Exercise: electron affinity, minimum direct gap and mean nearest-neighbour distance across films that contain silicon

Consider 13 films that contain silicon. For each of them, electron affinity, minimum direct gap and mean nearest-neighbour distance were calculated with PBE, using VASP 6.6.1, and the results are collected in the table.

```
crystal           crystal structure                   film  electron affinity (eV)  minimum direct gap (eV)  mean nearest-neighbour distance (Å)
SiCO4(010)                        –  8 Å, O at the surface                     2.9                    5.579                               1.4126
HfSiO4(110)                I4_1/amd                  7.0 Å                     3.6                    4.221                               1.7307
MgSiN2(010)                  Pna2_1                 16.2 Å                     2.5                    3.208                               1.8139
MgSiO3(001)                    C2/m                  5.6 Å                     3.6                    2.760                               1.6976
Al4SiO8(001)                   C2/m                 14.8 Å                     4.0                    2.535                               1.7787
BaSiN2(001)                    Cmce                 11.5 Å                     1.2                    1.991                               1.9788
SiGeO4(010)                    Cmmm                  9.3 Å                     5.6                    1.908                               1.8143
SnSiO4(100)                       –  9 Å, O at the surface                     5.5                    1.840                               1.7673
Mg3Si3S2O7(001)                   –  7 Å, S at the surface                     4.3                    1.776                               1.8794
Si4GeC(010)                      Cm                  3.6 Å                     4.2                    1.239                               1.9890
CdSiN2(11-20)                   R3m                  6.3 Å                     4.6                    0.739                               1.8211
CdSiAs2(110)                  I-42d                  6.3 Å                     4.6                    0.467                               2.4238
Si3GeSnC3(11-20)               P3m1                  8.5 Å                     4.2                    0.214                               1.9570
```

At the top of the range stands SiCO4(010), with a minimum direct gap of 5.579 eV. At the bottom stands Si3GeSnC3(11-20), with 0.214 eV. Minimum direct gap and mean nearest-neighbour distance tend to move in opposite directions here, a larger minimum direct gap mostly coming with a smaller mean nearest-neighbour distance.

BaSiN2(001) runs against this trend. Its minimum direct gap is larger than that of CdSiN2(11-20) (1.991 eV against 0.739 eV), yet its mean nearest-neighbour distance is larger (1.9788 Å against 1.8211 Å). Among the crystals, 7 contain oxygen. Their mean minimum direct gap is 2.946 eV, while that of the others is 1.310 eV.